**Elastic constant C12 and Debye temperature for crystals that contain strontium**

The data set covers 10 crystals that contain strontium. Their elastic constant C12 and Debye temperature are computed values, from MACE-MPA-0 calculations run in MACE. Please note that the mean atomic mass is fixed by the formula alone and is not one of the calculated quantities.

| crystal | structure | C12 (GPa) | elastic Debye temperature (K) | mean atomic mass (u) |
|---|---|---|---|---|
| SrNbO3 | cubic perovskite | 89.84 | 514 | 45.70 |
| BaSrZrGeO6 | F-43m | 94.47 | 546 | 48.48 |
| SrCa3 | Cu3Au type | 14.48 | 176 | 51.96 |
| BaSr2Sn3O9 | P-3m1 | 85.43 | 485 | 54.18 |
| Sr6GaN5 | P6_3/mcm | 46.39 | 299 | 55.46 |
| Sr2TaInO6 | P4/mmm | 80.97 | 458 | 56.70 |
| SrCdO2 | P4/mmm | 66.29 | 402 | 58.01 |
| SrNiWAs2 | I-4m2 | 66.16 | 215 | 96.00 |
| SrHfSe3 | cubic perovskite | 35.98 | 232 | 100.60 |
| SrI2 | fluorite | 10.49 | 99 | 113.81 |

- Of the crystals listed, SrI2 has the lowest elastic constant C12 (10.49 GPa) and BaSrZrGeO6 the highest (94.47 GPa).
- There is a broad tendency for a higher Debye temperature to go with a higher elastic constant C12.
- One counter-example is Sr6GaN5, whose Debye temperature of 299 K is higher than the 215 K of SrNiWAs2. Even so, its elastic constant C12 is lower, at 46.39 GPa compared with 66.16 GPa.